# Point defects in crystals that contain antimony: outward shift of the neighbours, maximum shift of a host atom and defect formation energy

Below are 15 point defects in crystals that contain antimony. For each, the outward shift of the neighbours, maximum shift of a host atom and defect formation energy are given. The values come from PET-MAD-S 1.6+D3(BJ) calculations in UPET 0.3.1.

```
crystal     crystal structure                                                                                        defect  mean outward shift of neighbours (Å)  max. shift of a host atom (Å)  defect formation energy (eV)
Na3SbSe4                I-43m                                                                  Na vacancy, cell of 31 atoms                                 0.059                           0.40                         2.725
AlGa3SbAs3                 Pm                                            Sb-on-Ga antisite (next to 4 As), cell of 32 atoms                                 0.204                           0.23                         2.284
InSb3Se6                  R3m                                                    Se vacancy (site 5 of 6), cell of 29 atoms                                −0.188                           0.30                         1.824
Bi2Sb4Te9                  Cm                                                    Te vacancy (site 6 of 9), cell of 29 atoms                                −0.147                           0.70                         1.797
BiSbTe2Se                 R3m                                                   Te vacancy (next to 3 Bi), cell of 34 atoms                                −0.246                           0.28                         1.771
Sb4Te3Se3                 P-1                                                    Se vacancy (3-fold site), cell of 29 atoms                                −0.213                           0.59                         1.761
BiSbTe2S                  R3m                                                            Sb-on-S antisite, cell of 35 atoms                                 0.060                           0.14                         1.528
Sb4Te3S3                    –                                       Sb-on-S antisite (6-fold site), sheet, cell of 20 atoms                                 0.046                           0.14                         1.295
BiSbSe3                   R3m  Sb-on-Se antisite (next to 3 Sb), −0.5% biaxial strain in the (0001) plane, cell of 35 atoms                                −0.069                           0.09                         0.849
Sb4Te5S                    P1                                             Sb-on-Te antisite (site 2 of 5), cell of 30 atoms                                −0.088                           0.25                         0.658
Sb2TeSe2                 R-3m                                                           Sb-on-Se antisite, cell of 35 atoms                                −0.064                           0.11                         0.651
Sb2SeSI2               P2_1/m                                                            Se-on-S antisite, cell of 24 atoms                                 0.037                           0.07                         0.191
Sb2Te2S                    P1                                              Te-on-S antisite (site 1 of 3), cell of 30 atoms                                 0.073                           0.19                         0.081
GaAlSb2                   R3m                                                           Al-on-Ga antisite, cell of 28 atoms                                 0.005                           0.01                        −0.014
Al4SbAs2P               P-42m                                                           As-on-Sb antisite, cell of 64 atoms                                −0.130                           0.13                        −1.026
```

The maximum shift of a host atom ranges from 0.01 Å for the Al-on-Ga antisite in GaAlSb2 to 0.70 Å for the Te vacancy in Bi2Sb4Te9. The defect formation energy and the maximum shift of a host atom tend to rise together. A higher defect formation energy usually comes with a larger maximum shift of a host atom. An exception: the Sb-on-Ga antisite in AlGa3SbAs3 has a higher defect formation energy than the Se vacancy in Sb4Te3Se3 (2.284 eV against 1.761 eV). Its maximum shift of a host atom is smaller all the same (0.23 Å against 0.59 Å). We treat neutral defects only. The reference for exchanged atoms is the pure elements.